Table of band gaps for crystals that contain fluorine

Below are the band gaps of 7 crystals that contain fluorine. The values come from PBE calculations done in SIESTA, not from measurement. The crystal structures were relaxed beforehand with PBEsol, a different method from the one used for these values. Keep in mind that the mean atomic mass comes from the formula alone, not from the calculations.

```
crystal    structure  band gap (eV)  mean atomic mass (u)
Li2AgF6     P4_2/mnm          0.000                 26.19
Li3Au2F5        Immm          0.000                 50.98
SnF2      P2_12_12_1          3.183                 52.24
MgCuF4          Cmmm          0.000                 27.31
La4N3F3         P2/m          1.480                 65.47
NaLiB2F8        Amm2          8.168                 16.96
La4H2N3F        P2/m          1.000                 61.87
```

Sorting by the band gap does not put the mean atomic mass in any recognisable order here.